Using PBE in GPAW 26.7.0, we computed the effective hole mass and mean nearest-neighbour distance of 10 crystals of space group P3m1. The table summarizes these results. The mean atomic mass follows from the composition. It is not an output of the calculations.

| crystal | hole mass (mₑ) | mean nearest-neighbour distance (Å) | mean atomic mass (u) |
|---|---|---|---|
| Ca3Se2S | 0.684 | 2.934 | 52 |
| Pb4Te3Se | 0.368 | 3.108 | 161 |
| ZrSi3C4 | 0.459 | 1.938 | 28 |
| Zn2Cd3HgTe6 | 0.119 | 2.768 | 120 |
| AlIn2N3 | 0.204 | 2.034 | 50 |
| SrAlGeH | 0.227 | 2.137 | 47 |
| ZnS | 0.382 | 2.356 | 49 |
| GaAlP2 | 0.312 | 2.390 | 40 |
| Si7GeC8 | 0.625 | 1.905 | 23 |
| ZrHfTiO6 | 0.713 | 2.128 | 46 |

At 3.108 Å, Pb4Te3Se shows the largest mean nearest-neighbour distance of the set. Si7GeC8 shows the smallest, with 1.905 Å. We observe a positive trend between the mean nearest-neighbour distance and the mean atomic mass. Exceptions may occur. GaAlP2 and AlIn2N3 run against this trend. GaAlP2 has the larger mean nearest-neighbour distance (2.390 Å against 2.034 Å). Yet its mean atomic mass is lower (40 u against 50 u).

Whether every crystal here can be made is not settled by such calculations. Some of them are known only on paper.